### Sheets that contain bromine and their band gap, mean nearest-neighbour distance and layer spacing

Below, 11 sheets that contain bromine are listed together with their band gap, mean nearest-neighbour distance and layer spacing. All values were obtained from calculations with r2SCAN+rVV10 in the unnamed plane-wave code.

| crystal | form | band gap (eV) | mean nearest-neighbour distance (Å) | layer spacing (Å) |
|---|---|---|---|---|
| AlBr3 | 2 layers | 4.4 | 2.4997 | 6.2230 |
| LiBiBr2Cl2 | 5 layers | 3.0 | 2.6780 | 4.9545 |
| PbBr2 | 4 layers | 2.9 | 3.0413 | 6.2605 |
| HfBrN | 2 layers | 2.5 | 2.3260 | 8.6404 |
| GeSnI2Br2 | 3 layers | 1.9 | 2.9224 | 6.7083 |
| NiBr2 | 2 layers | 1.7 | 2.5364 | 6.1362 |
| NaLiNb2Br12 | 2 layers | 1.6 | 2.5465 | 9.9058 |
| MoTe4Br | 2 layers | 1.2 | 2.7552 | 6.6714 |
| CrBr2 | 4 layers | 0.8 | 2.5375 | 6.1481 |
| Ti2BrN2Cl | 3 layers | 0.2 | 2.1720 | 8.0830 |
| FeBr2 | 4 layers | 0.0 | 2.6045 | 6.2207 |

The band gap shows no clear dependence on the mean nearest-neighbour distance among these crystals. Values of band gap extend from 0.0 eV, calculated for FeBr2, up to 4.4 eV, calculated for AlBr3.